I computed the elastic constant C11 and longitudinal speed of sound of 12 crystals that contain selenium at the MACE-MPA-0 level with MACE, and the table below summarizes the values. Unlike the other columns, the mean atomic mass was not calculated but obtained from the formula.

\begin{tabular}{lrrrr}
\hline
crystal & structure & C11 (GPa) & mean atomic mass (u) & longitudinal speed of sound (km/s) \\
\hline
MgScSe2I & I-4m2 & 48 & 70.8 & 3.7 \\
Cd2Hg2SeS3 & R3m & 71 & 100.1 & 3.3 \\
Mg3SeO6 & R-3 & 244 & 24.8 & 7.8 \\
Zn2SeO & P-4m2 & 135 & 56.4 & 4.6 \\
Mg8Hg4TeSe4S7 & P3m1 & 70 & 69.4 & 3.9 \\
ZnAlAsSe & R3m & 115 & 61.6 & 5.1 \\
MgCdHg8Se10 & P3m1 & 58 & 126.6 & 2.9 \\
Mg2Cd2SeS3 & P3m1 & 72 & 56.1 & 4.4 \\
Cd5Te4Se & I-4m2 & 54 & 115.1 & 3.0 \\
B2SeC & I-42d & 310 & 28.2 & 9.0 \\
MgSe & zinc blende & 65 & 51.6 & 4.9 \\
SnPb2SeS2 & P3m1 & 72 & 112.7 & 3.2 \\
\hline
\end{tabular}

Of the crystals in the table, B2SeC has the highest elastic constant C11 (310 GPa) and MgScSe2I the lowest (48 GPa). The elastic constant C11 and the longitudinal speed of sound mostly rise together in this table: a higher elastic constant C11 usually goes with a higher longitudinal speed of sound. The tendency does not hold for SnPb2SeS2 and MgSe. The elastic constant C11 of SnPb2SeS2 is higher (72 GPa, against 65 GPa for MgSe). Its longitudinal speed of sound is lower (3.2 km/s, against 4.9 km/s).

Whether all of these crystals can be prepared is not something these calculations show. Several exist only as hypothetical structures.